**Calculated change in volume per atom, maximum gap near the Fermi level and distance to the site's neighbours of antimony-doped crystals that contain oxygen**

I calculated the change in volume per atom, maximum gap near the Fermi level and distance to the site's neighbours of 14 antimony-doped crystals that contain oxygen with PBEsol, using Quantum ESPRESSO, and collect the results in the table below.

| crystal | crystal structure | defect | change in volume (%) | max. gap near the Fermi level (eV) | mean distance to neighbours (Å) |
|---|---|---|---|---|---|
| AlInCdO4 | Imma | Sb-doped, cell of 28 atoms | 1.307 | 0.8 | 2.17 |
| SiGeO4 | Cmmm | Sb-doped, +1% biaxial strain in the (001) plane, cell of 24 atoms | 4.678 | 1.7 | 2.03 |
| In2CdO4 | spinel | Sb-doped, cell of 28 atoms | 1.993 | 0.7 | 2.19 |
| HfGeO4 | Cmmm | Sb-doped, −0.8% biaxial strain in the (010) plane, cell of 24 atoms | 1.106 | 1.6 | 2.04 |
| PbTiO3 | P4mm | Sb-doped, +2% biaxial strain in the (001) plane, cell of 40 atoms | -0.271 | 2.0 | 2.00 |
| ZrHfTi2O8 | Pm | Sb-doped, cell of 24 atoms | 0.867 | 1.9 | 2.06 |
| BaTiO3 | R3m | Sb-doped, cell of 35 atoms | 0.187 | 2.3 | 2.00 |
| ScTaSi2O8 | I-4m2 | Sb-doped, cell of 36 atoms | 4.118 | 2.6 | 1.93 |
| SrCaTi2O6 | I-42m | Sb-doped, cell of 40 atoms | 1.458 | 2.5 | 1.97 |
| TiZn2O4 | P4_322 | Sb-doped, cell of 28 atoms | 3.944 | 2.3 | 2.23 |
| La2SiO5 | P2_1/c | Sb-doped, cell of 32 atoms | 2.976 | 2.3 | 1.97 |
| Y2Si2O7 | C2/m | Sb-doped, cell of 33 atoms | 2.567 | 2.6 | 1.96 |
| Cu2GeO4 | I4_1/amd | Sb-doped, cell of 28 atoms | 3.132 | 0.3 | 2.20 |
| Sr3Sn2O7 | Cmcm | Sb-doped, cell of 24 atoms | 1.695 | 1.7 | 2.06 |

As a rule, though not without exception, a crystal with a larger maximum gap near the Fermi level has a smaller distance to the site's neighbours here. An exception is Sb-doped TiZn2O4: its maximum gap near the Fermi level of 2.3 eV is larger than that of Sb-doped HfGeO4 (1.6 eV), but its distance to the site's neighbours is larger, 2.23 Å compared with 2.04 Å.